The band gap and volume per atom shown here for 9 crystals of space group R3 come from rev-vdW-DF2 calculations run in Quantum ESPRESSO 7.5.

```
crystal    band gap (eV)  volume per atom (Å³)
TiPbCl6            2.018                 27.50
LiTaAuCl6          0.000                 23.23
TaWMoN3            0.000                 10.38
SnPb3O6            1.571                 16.70
MgHf2GeO6          3.052                 12.34
CdSnP2S6           1.722                 23.06
Ge3SnO6            2.964                 14.65
GeSn3O6            2.608                 16.46
TaWMoP3            0.000                 14.90
```

The band gap doesn't follow the volume per atom in any obvious pattern across this table. The largest volume per atom in the table belongs to TiPbCl6, at 27.50 Å³, and the smallest volume per atom belongs to TaWMoN3, at 10.38 Å³.